Table of density, effective electron mass and mean nearest-neighbour distance for crystals of space group Pm that contain nitrogen

For 9 crystals of space group Pm that contain nitrogen, the density, effective electron mass and mean nearest-neighbour distance were calculated with PBEsol using VASP, and the results are collected below. The column for the mean atomic mass is taken from the formula rather than from the calculations.

```
crystal        density (g/cm³)  electron mass (mₑ)  mean nearest-neighbour distance (Å)  mean atomic mass (u)
Ga3AlN4                  5.446               0.209                                 1.92                 36.52
Y2Sc5InN8                5.379               0.228                                 2.26                 39.34
Si3Sn3N8                 4.954               0.292                                 1.82                 39.46
HfSi2GeSn2N8             5.762               0.302                                 1.85                 46.91
Al3In2B3N8               4.896               0.322                                 1.73                 28.44
YAlN2                    5.086               0.335                                 2.10                 35.98
MgZn2Al2Si3N8            4.032               0.352                                 1.81                 25.33
Mg3Al2Si3N8              3.166               0.374                                 1.81                 20.20
Zr3Si3N8                 4.191               0.908                                 1.83                 33.57
```

Of all the crystals listed, Y2Sc5InN8 comes out with the largest mean nearest-neighbour distance (2.26 Å), while Al3In2B3N8 has the smallest (1.73 Å). A larger mean nearest-neighbour distance tends to come with a higher density in this table. Y2Sc5InN8 does not fit this tendency. Its mean nearest-neighbour distance is larger than that of HfSi2GeSn2N8 (2.26 Å against 1.85 Å), yet its density is lower (5.379 g/cm³ against 5.762 g/cm³).